## Calculated mean nearest-neighbour distance, surface energy and work function of films that contain niobium

For 7 films that contain niobium, the mean nearest-neighbour distance, surface energy and work function given below were obtained from PBE calculations performed with Quantum ESPRESSO.

| crystal | crystal structure | film | mean nearest-neighbour distance (Å) | surface energy (J/m²) | work function (eV) |
|---|---|---|---|---|---|
| TaNbP2(010) | Cm | 5.0 Å | 2.459 | 2.7 | 4.60 |
| NbW2(010) | Cmmm | 9.1 Å | 2.724 | 2.9 | 4.60 |
| Ta5NbC6(010) | C2/m | 14.3 Å | 2.187 | 3.3 | 4.10 |
| HfNbN2(11-20) | P-6m2 | 7.6 Å | 2.128 | 2.3 | 4.00 |
| NbN(11-20) | NiAs type | 10.4 Å | 2.134 | 2.5 | 3.87 |
| NbMo(100) | Cmmm | 12.9 Å | 2.718 | 3.0 | 3.75 |
| Ta2NbV2C5(010) | Immm | 6.6 Å | 2.105 | 1.4 | 3.71 |

Among the crystals considered, NbW2(010) has the largest mean nearest-neighbour distance (2.724 Å) and Ta2NbV2C5(010) the smallest (2.105 Å). The data suggest that the surface energy is generally higher in crystals whose mean nearest-neighbour distance is larger. An exception is NbW2(010): its mean nearest-neighbour distance (2.724 Å) is larger than that of Ta5NbC6(010) (2.187 Å), yet its surface energy (2.9 J/m²) is lower than that of Ta5NbC6(010) (3.3 J/m²).